Calculated formation energy and net spin moment per atom for crystals that contain iron

This entry collects formation energy and net spin moment per atom for 6 crystals that contain iron. None of the values is measured: I calculated all of them in GPAW with WC.

```
crystal	formation energy (eV/atom)	net moment per atom (μB)
Fe6SiPb (R-3m)	0.0464	1.4
FeRh (CsCl type)	0.0222	2.1
Fe6SiSn2 (P-62m)	-0.0049	1.4
ZnFe3C (Pm-3m)	-0.0221	0.8
Fe6SiSn (R-3m)	-0.1348	1.3
TiAlFe2 (Heusler)	-0.4999	0.2
```

The net spin moment per atom ranges from 0.2 μB for TiAlFe2 to 2.1 μB for FeRh. A larger net spin moment per atom mostly goes with a higher formation energy in this table. FeRh has a larger net spin moment per atom than Fe6SiPb (2.1 μB against 1.4 μB), yet its formation energy is lower: 0.0222 eV/atom against 0.0464 eV/atom.